The following table gives calculated values for the density and mean nearest-neighbour distance of 12 crystals of space group Cm. The calculations were carried out in the unnamed code with r2SCAN.

\begin{tabular}{lrr}
\hline
crystal & density (g/cm³) & mean nearest-neighbour distance (Å) \\
\hline
Hf2NbWO8 & 8.1 & 1.99 \\
Sr3Cu2PbO6 & 6.6 & 2.13 \\
Ge2Sn3C & 5.9 & 2.39 \\
Ge11C3 & 5.6 & 2.13 \\
AlGa3O6 & 5.4 & 1.83 \\
ZrHf5CN5 & 12.5 & 2.25 \\
In3Ag5S4 & 5.4 & 2.47 \\
Y2SiSnO7 & 4.6 & 1.84 \\
SiGe2Sn & 4.9 & 2.46 \\
In2AsP & 5.1 & 2.58 \\
HfTi2VSi8 & 5.3 & 2.49 \\
Cu2GeS3 & 4.4 & 2.24 \\
\hline
\end{tabular}

If we compare density and mean nearest-neighbour distance, no consistent pattern emerges in this set. A similar density does not imply a similar mean nearest-neighbour distance, as AlGa3O6 (5.4 g/cm³, 1.83 Å) and HfTi2VSi8 (5.3 g/cm³, 2.49 Å) show.